# Computed minimum direct gaps of crystals that contain aluminium

The table lists minimum direct gaps for 16 crystals that contain aluminium, calculated at the WC level with GPAW. The calculations use structures previously relaxed with PBE. The mean atomic mass is not a calculated result but follows from the formula. Whether every one of these crystals can be made is not shown by these calculations. Some exist only on paper.

| crystal | structure | mean atomic mass (u) | minimum direct gap (eV) |
|---|---|---|---|
| Al2InSbAs2 | Imm2 | 73 | 0.2 |
| Al4Ga4P7N | Cm | 39 | 0.2 |
| Al3SbAs2 | P3m1 | 59 | 0.5 |
| Al3Sb2As | P-4m2 | 67 | 0.7 |
| AlAgSe2 | I-42d | 73 | 1.0 |
| Al6GaBP8 | P-42m | 31 | 1.3 |
| Y2ScAlN4 | Pmm2 | 38 | 1.3 |
| Sc2AlGaN4 | Cm | 30 | 1.5 |
| Al2WSnO8 | Cm | 40 | 2.1 |
| Ga3AlN4 | P3m1 | 37 | 2.2 |
| BaHfAl2O6 | P4/mmm | 47 | 2.4 |
| GaAlN2 | R3m | 31 | 2.6 |
| Sc2AlGaO6 | Cm | 28 | 3.6 |
| LuScAl2O6 | Pmma | 37 | 3.7 |
| LiAlO2 | P4_12_12 | 16 | 4.5 |
| Al3GaO6 | R3 | 25 | 4.5 |

- Mean atomic mass and minimum direct gap tend to move in opposite directions across the table.
- The trend does not hold for BaHfAl2O6 and Al6GaBP8: with a higher mean atomic mass (47 u against 31 u), BaHfAl2O6 has a larger minimum direct gap (2.4 eV against 1.3 eV).
- The mean minimum direct gap is 3.5 eV for the 6 crystals that contain oxygen and 1.2 eV for all others.